## Calculated values of Poisson's ratio, longitudinal speed of sound and Debye temperature for crystals of four elements

The Poisson's ratio, longitudinal speed of sound and Debye temperature of 11 crystals of four elements are listed in the table below. All values were calculated with PET-OMat-S in UPET 0.3.1.

\begin{tabular}{lrrr}
\hline
crystal & Poisson's ratio & longitudinal speed of sound (km/s) & elastic Debye temperature (K) \\
\hline
Eu2MnCrSb4 (Imm2) & 0.0630 & 2.914 & 217.1 \\
Li2WSnO6 (R3) & 0.2227 & 6.264 & 556.7 \\
SrCaTi2O6 (Fm-3m) & 0.2447 & 8.377 & 702.4 \\
Sc2Ga2InN5 (R-3m) & 0.2746 & 7.181 & 594.0 \\
HfTiVN3 (Imm2) & 0.2831 & 6.968 & 586.4 \\
YAl3Ga2N6 (Cm) & 0.2891 & 7.681 & 604.4 \\
Nb5VCoRh (Pmm2) & 0.3032 & 6.002 & 418.3 \\
Ga2AgAsS2 (I-4m2) & 0.3082 & 4.474 & 276.4 \\
Y2ScGaN4 (R-3m) & 0.3345 & 6.636 & 474.3 \\
Ni3Pd2IrSi3 (Amm2) & 0.3418 & 5.442 & 382.8 \\
ZrTi2V2N5 (Cm) & 0.3510 & 7.688 & 573.8 \\
\hline
\end{tabular}

Values of the Poisson's ratio range from 0.0630 for Eu2MnCrSb4 to 0.3510 for ZrTi2V2N5. A clear correlation between Debye temperature and Poisson's ratio is not found in the present data.